# A table of volume per atom and density for crystals of space group P6_3/mmc that contain sulfur

For this exercise we take 15 crystals of space group P6_3/mmc that contain sulfur and tabulate their volume per atom and density, values that were calculated with PBE using the unnamed plane-wave code. Note that the column for the mean atomic mass comes from the formula alone and not from the calculations.

```
crystal  volume per atom (Å³)  density (g/cm³)  mean atomic mass (u)
S                        22.7             2.34                 32.06
TiS2                     21.0             2.96                 37.33
Si2S                     16.3             3.00                 29.41
GaS3                     18.7             3.67                 41.48
RuS2                     19.5             4.69                 55.06
GaTlS3                   22.2             5.53                 74.06
Sn2TeS                   29.2             5.64                 99.27
MoS                      17.7             6.01                 64.00
PbS                      33.0             6.02                119.63
BiS3                     20.8             6.10                 76.29
Sb3S                     25.2             6.55                 99.34
Nb2BS                    14.2             6.68                 57.17
PtS2                     19.7             7.28                 86.40
AuS2                     18.7             7.72                 87.03
W2S                      15.0            14.72                133.25
```

The mean atomic mass and the density tend to rise together: where the mean atomic mass is higher, the density is usually higher too. One exception is Sn2TeS compared with Nb2BS. Its mean atomic mass of 99.27 u exceeds the 57.17 u of Nb2BS, while its density of 5.64 g/cm³ is lower than the 6.68 g/cm³ of Nb2BS. Comparing the volumes per atom settles the question. For Sn2TeS it is 29.2 Å³, for Nb2BS it is 14.2 Å³. Density is the mean atomic mass divided by this volume, so although the atoms of Sn2TeS are heavier, the greater room they occupy makes Sn2TeS the less dense of the two. A second exception appears when PbS is compared with PtS2. PbS has the higher mean atomic mass (119.63 u against 86.40 u), yet its density of 6.02 g/cm³ is lower than the 7.28 g/cm³ found for PtS2. Why is PbS less dense than PtS2 when its atoms are heavier? The answer is the room those atoms take up. With a volume per atom of 33.0 Å³, against 19.7 Å³ for PtS2, the denominator in mean atomic mass over volume per atom grows by more than the numerator, and the density of PbS comes out lower. Of all the crystals in the table, W2S has the highest density, 14.72 g/cm³, and S the lowest, 2.34 g/cm³.